### Crystals of four elements, volume per atom and density

This table holds the calculated volume per atom and density of 8 crystals of four elements. The calculations were done in CP2K 2026.2 at the optB88-vdW level. No calculation is involved in the mean atomic mass. It is fixed by the formula.

| crystal | structure | mean atomic mass (u) | volume per atom (Å³) | density (g/cm³) |
|---|---|---|---|---|
| Zn2Cd2TeS3 | R3m | 72.4 | 25.4 | 4.73 |
| Ga3In3As4P2 | Cm | 76.3 | 26.0 | 4.88 |
| ZnCu2PbS4 | I-42m | 66.0 | 21.7 | 5.04 |
| ZrHfTi2Te8 | P2/m | 115.5 | 30.0 | 6.39 |
| TaReW2S8 | P2/m | 82.6 | 18.6 | 7.36 |
| Sr3As4P2Cl4 | P3m1 | 58.9 | 26.2 | 3.73 |
| In8SbAs6P | Cm | 95.1 | 30.4 | 5.19 |
| In3SbAsP | Cm | 95.4 | 31.0 | 5.10 |

Crystals with a higher mean atomic mass mostly have a higher density as well. In3SbAsP and TaReW2S8 go against this tendency. With a mean atomic mass of 95.4 u, In3SbAsP is above TaReW2S8 (82.6 u), while the density of In3SbAsP, 5.10 g/cm³, is lower than that of TaReW2S8, 7.36 g/cm³. More room per atom makes In3SbAsP the less dense of the two. Its volume per atom is 31.0 Å³, while that of TaReW2S8 is 18.6 Å³, and this more than offsets the heavier atoms of In3SbAsP. Looking at the density column, the values range from 3.73 g/cm³ for Sr3As4P2Cl4 up to 7.36 g/cm³ for TaReW2S8. The mean density is 4.72 g/cm³ for the 4 crystals that contain phosphorus and 5.88 g/cm³ for all others.